**Calculated values of defect formation energy and outward shift of the neighbours for germanium vacancies**

Using MACE, we computed the defect formation energy and outward shift of the neighbours of 10 germanium vacancies at the MACE-MPA-0 level. The results are listed in the table.

<table>
<tr><th>crystal</th><th>crystal structure</th><th>defect</th><th>defect formation energy (eV)</th><th>mean outward shift of neighbours (Å)</th></tr>
<tr><td>SiGeO4</td><td>P2_12_12</td><td>Ge vacancy, cell of 23 atoms</td><td>9.7</td><td>0.06</td></tr>
<tr><td>Li2CdGe</td><td>Heusler</td><td>Ge vacancy, cell of 31 atoms</td><td>0.9</td><td>−0.01</td></tr>
<tr><td>Ge</td><td>diamond</td><td>Ge vacancy, cell of 31 atoms</td><td>1.8</td><td>−0.35</td></tr>
<tr><td>CaBe2Ge2</td><td>P4/nmm</td><td>Ge vacancy (5-fold site), cell of 29 atoms</td><td>2.5</td><td>0.09</td></tr>
<tr><td>Si3Ge4Sn</td><td>Amm2</td><td>Ge vacancy (next to 4 Si), −2% biaxial strain in the (001) plane, cell of 31 atoms</td><td>2.5</td><td>−0.19</td></tr>
<tr><td>SiGe</td><td>Cm</td><td>Ge vacancy (site 2 of 3), cell of 31 atoms</td><td>2.2</td><td>−0.29</td></tr>
<tr><td>Ge7C</td><td>P-43m</td><td>Ge vacancy (next to 1 C), cell of 31 atoms</td><td>1.4</td><td>0.35</td></tr>
<tr><td>HfTiGe2O8</td><td>Immm</td><td>Ge vacancy, cell of 35 atoms</td><td>10.0</td><td>0.20</td></tr>
<tr><td>Ge5Sn</td><td>P3m1</td><td>Ge vacancy (site 3 of 5), cell of 23 atoms</td><td>1.7</td><td>−0.30</td></tr>
<tr><td>Si7Ge3</td><td>Cm</td><td>Ge vacancy (site 3 of 3), cell of 29 atoms</td><td>2.6</td><td>−0.29</td></tr>
</table>

No systematic correlation between the outward shift of the neighbours and the defect formation energy is apparent in these data. The highest defect formation energy in the table belongs to the Ge vacancy in HfTiGe2O8 (10.0 eV) and the lowest defect formation energy to the Ge vacancy in Li2CdGe (0.9 eV).